The change in volume per atom and distance to the site's neighbours of 9 point defects in crystals that contain gallium were calculated with PBE in GPAW 26.7.0, and the results are collected in the following table.

| crystal | crystal structure | defect | change in volume (%) | mean distance to neighbours (Å) |
|---|---|---|---|---|
| Ga2SbAs | P-4m2 | S-doped, cell of 32 atoms | -0.987 | 2.5350 |
| Ti2GaC | P6_3/mmc | 12.5% Pb | 1.575 | 3.0077 |
| Ga2Se3 | Cc | Ge-doped, cell of 30 atoms | 0.985 | 2.5780 |
| Na2LiGaAs2 | Cmce | Si-doped, cell of 24 atoms | 0.127 | 2.6163 |
| AlGa4As5 | R3m | In-doped, cell of 30 atoms | 1.371 | 2.6300 |
| AlGa2P3 | P3m1 | 25% Si | -1.795 | 2.3137 |
| GaIn2As3 | P3m1 | 5.56% Te | 2.172 | 2.9064 |
| Ga3SbAs2 | P3m1 | Te-doped, cell of 36 atoms | 0.974 | 2.7477 |
| AlGaBiSb | R3m | Si-doped, cell of 28 atoms | -2.579 | 2.4750 |

The distance to the site's neighbours ranges from 2.3137 Å for AlGa2P3 with 25% Si up to 3.0077 Å for Ti2GaC with 12.5% Pb. The distance to the site's neighbours and the change in volume per atom tend to rise together: where the distance to the site's neighbours is larger, the change in volume per atom is usually larger too. Ti2GaC with 12.5% Pb and GaIn2As3 with 5.56% Te go against this tendency. Ti2GaC with 12.5% Pb has the larger distance to the site's neighbours (3.0077 Å against 2.9064 Å), yet its change in volume per atom is smaller: 1.575 % against 2.172 %. If we split the table, the 3 crystals that contain aluminium come to a mean distance to the site's neighbours of 2.4729 Å, and the remaining ones to 2.7319 Å.